The table covers 6 crystals that contain lithium. Its columns give the volume per atom, density, formation energy and maximum atomic spin moment. Every value comes from a calculation with r2SCAN in the unnamed plane-wave code.

| crystal | volume per atom (Å³) | density (g/cm³) | formation energy (eV/atom) | max. spin moment of an atom (μB) |
|---|---|---|---|---|
| Li2MnN2 (P-3m1) | 8.3 | 3.89 | -0.6411 | 2.7 |
| Cs4NaLiCo2F12 (R3m) | 16.4 | 4.60 | -2.7682 | 3.1 |
| Li4Mn3FeAs4O16 (Pm) | 11.4 | 4.17 | -1.8051 | 4.2 |
| LiMnAsO4 (Pnma) | 11.5 | 4.13 | -1.8595 | 4.2 |
| LiMn2O4 (spinel) | 9.4 | 4.58 | -2.1320 | 2.1 |
| LiCr3O8 (Pnnm) | 11.6 | 3.47 | -2.0279 | 2.3 |

For Li2MnN2, the formation energy is -0.6411 eV/atom. No other crystal here reaches that. At the other end stands Cs4NaLiCo2F12, with -2.7682 eV/atom. The volume per atom tends to fall as the formation energy rises. It is mostly smaller where the formation energy is higher. Check LiMnAsO4 and LiMn2O4 for yourself. LiMnAsO4 has the higher formation energy (-1.8595 eV/atom, against -2.1320 eV/atom for LiMn2O4), yet its volume per atom (11.5 Å³) is larger than that of LiMn2O4 (9.4 Å³).